The values of elastic constant C44 and mean nearest-neighbour distance in this table are calculated, not measured. They come from CHGNet 0.3.0 runs in the chgnet package for 12 crystals with the fcc structure.

```
crystal,C44 (GPa),mean nearest-neighbour distance (Å)
Ir,88.3,2.74
Ru,86.9,2.70
Rh,77.1,2.72
Fe,67.4,2.47
Cu,54.0,2.56
Pd,46.6,2.80
Pt,41.2,2.81
Hf,24.1,3.16
Ag,23.4,2.94
Sc,15.3,3.27
La,10.0,3.76
Ti,9.2,2.91
```

In this table, the elastic constant C44 tends to be lower where the mean nearest-neighbour distance is larger. Compare Ir with Fe. The mean nearest-neighbour distance of Ir is larger, at 2.74 Å versus 2.47 Å. Its elastic constant C44, at 88.3 GPa versus 67.4 GPa, is higher all the same. Of all entries, Ir shows the highest elastic constant C44 (88.3 GPa). The lowest elastic constant C44 belongs to Ti (9.2 GPa).